Comparison of crystals that contain selenium by band gaps

The table lists the band gaps of 13 crystals that contain selenium, calculated with G0W0@PBE in ABINIT. Structural relaxation preceded these calculations and used PBE+D3(BJ). The mean atomic mass is not a calculated result but follows directly from the chemical formula.

| crystal | band gap (eV) | mean atomic mass (u) |
|---|---|---|
| WSe2 (P6_3/mmc) | 1.28 | 113.9 |
| W2SeS3 (P3m1) | 1.21 | 90.5 |
| WMoSe4 (P-6m2) | 1.20 | 99.3 |
| W2Se3S (P3m1) | 1.16 | 106.1 |
| WMoSe2S2 (Pm) | 1.15 | 83.6 |
| MoSe2 (P6_3/mmc) | 1.14 | 84.6 |
| ZrHfSe2S2 (Pm) | 1.06 | 82.0 |
| MoTeSe (P-6m2) | 1.01 | 100.8 |
| Sn2Se3S (P3m1) | 0.98 | 84.4 |
| Mo2TeSe3 (P3m1) | 0.98 | 92.7 |
| ZrSnSe3S (P3m1) | 0.95 | 79.8 |
| MoTeSe (P6_3mc) | 0.90 | 100.8 |
| TeSe (P3_221) | 0.39 | 103.3 |

- Among these crystals, the band gap is largest for WSe2 (1.28 eV) and smallest for TeSe (0.39 eV).
- Knowing the band gap of a crystal in this set says little about its mean atomic mass.
- Of the crystals listed, 4 contain tellurium. Their band gap averages 0.82 eV, that of the others 1.13 eV.
- W2Se3S and WMoSe2S2 are almost alike in band gap, at 1.16 eV and 1.15 eV, while their values of mean atomic mass, 106.1 u and 83.6 u, are well apart.